**Table of mean nearest-neighbour distance and density, crystals that contain nitrogen**

Set: 12 crystals that contain nitrogen. Quantities: mean nearest-neighbour distance and density. Source: SevenNet-l3i5+D3(BJ) calculations in SevenNet. The mean atomic mass was not computed in these runs. It is set by the composition.

<table>
<tr><th>crystal</th><th>mean nearest-neighbour distance (Å)</th><th>density (g/cm³)</th><th>mean atomic mass (u)</th></tr>
<tr><td>Sr2TiBr2N2 (I4/mmm)</td><td>2.46</td><td>4.97</td><td>58.70</td></tr>
<tr><td>ScGaIn2N4 (R-3m)</td><td>2.24</td><td>7.14</td><td>50.04</td></tr>
<tr><td>Ga3InN4 (P-43m)</td><td>1.99</td><td>6.30</td><td>47.50</td></tr>
<tr><td>Y2AlInN4 (P-4m2)</td><td>2.12</td><td>5.23</td><td>46.96</td></tr>
<tr><td>ScInN2 (P-4m2)</td><td>2.11</td><td>5.24</td><td>46.95</td></tr>
<tr><td>Y2AlN3 (Immm)</td><td>2.22</td><td>5.43</td><td>41.14</td></tr>
<tr><td>YScAlN3 (Imm2)</td><td>2.14</td><td>4.88</td><td>33.81</td></tr>
<tr><td>SiGeN2O (Cm)</td><td>1.71</td><td>3.76</td><td>28.95</td></tr>
<tr><td>Li2ZrN2 (P-3m1)</td><td>2.11</td><td>4.44</td><td>26.62</td></tr>
<tr><td>Mg2SiGeN4 (Pc)</td><td>1.84</td><td>3.80</td><td>25.67</td></tr>
<tr><td>AlN (zinc blende)</td><td>1.89</td><td>3.26</td><td>20.49</td></tr>
<tr><td>CuH12C4N20F2 (P4nc)</td><td>1.21</td><td>2.07</td><td>11.33</td></tr>
</table>

Of all entries, Sr2TiBr2N2 shows the largest mean nearest-neighbour distance, 2.46 Å. At the other end is CuH12C4N20F2, with 1.21 Å. In most cases, where the mean atomic mass is higher, the mean nearest-neighbour distance is larger. Not all pairs follow the trend. Ga3InN4 has a higher mean atomic mass than YScAlN3 (47.50 u vs. 33.81 u). Its mean nearest-neighbour distance is smaller, though: 1.99 Å vs. 2.14 Å. One more exception concerns Y2AlInN4 and Y2AlN3. The mean atomic mass is 46.96 u for Y2AlInN4 and 41.14 u for Y2AlN3, so it is higher for Y2AlInN4. The mean nearest-neighbour distance is 2.12 Å for Y2AlInN4 and 2.22 Å for Y2AlN3. So Y2AlInN4 has the smaller mean nearest-neighbour distance here as well.